### Density of states near the Fermi level, mean nearest-neighbour distance and formation energy of crystals of three elements

Below you will find 8 crystals of three elements, together with their density of states near the Fermi level, mean nearest-neighbour distance and formation energy. These numbers were calculated using VASP and PBE+D4.

| crystal | DOS within 0.2 eV of the Fermi level (states/eV per atom) | mean nearest-neighbour distance (Å) | formation energy (eV/atom) |
|---|---|---|---|
| Ga3InTe4 (P3m1) | 0.021 | 2.62 | -0.268 |
| Li2AgSb (Heusler) | 0.287 | 2.80 | -0.401 |
| InAuO (Cmme) | 0.077 | 2.14 | -0.284 |
| CaIn2Si2 (P4mm) | 0.170 | 2.78 | 0.074 |
| BaLaBi (I4/mmm) | 1.255 | 3.53 | -0.730 |
| KLaBi (I4/mmm) | 0.645 | 3.47 | -0.461 |
| ZnSiN2 (P-6m2) | 0.272 | 1.81 | 0.297 |
| Li2CuSb (Heusler) | 0.321 | 2.71 | -0.259 |

- The highest density of states near the Fermi level in this table is that of BaLaBi, 1.255 states/eV per atom, while the lowest is that of Ga3InTe4, 0.021 states/eV per atom.
- Broadly speaking, where the density of states near the Fermi level is higher, the mean nearest-neighbour distance is larger as well.
- Not every pair follows this. The mean nearest-neighbour distance of ZnSiN2 (1.81 Å) is smaller than that of Ga3InTe4 (2.62 Å), even though ZnSiN2 has a higher density of states near the Fermi level, 0.272 states/eV per atom against 0.021 states/eV per atom.
- The 3 crystals that contain indium have a mean density of states near the Fermi level of 0.089 states/eV per atom, while the rest have a mean of 0.556 states/eV per atom.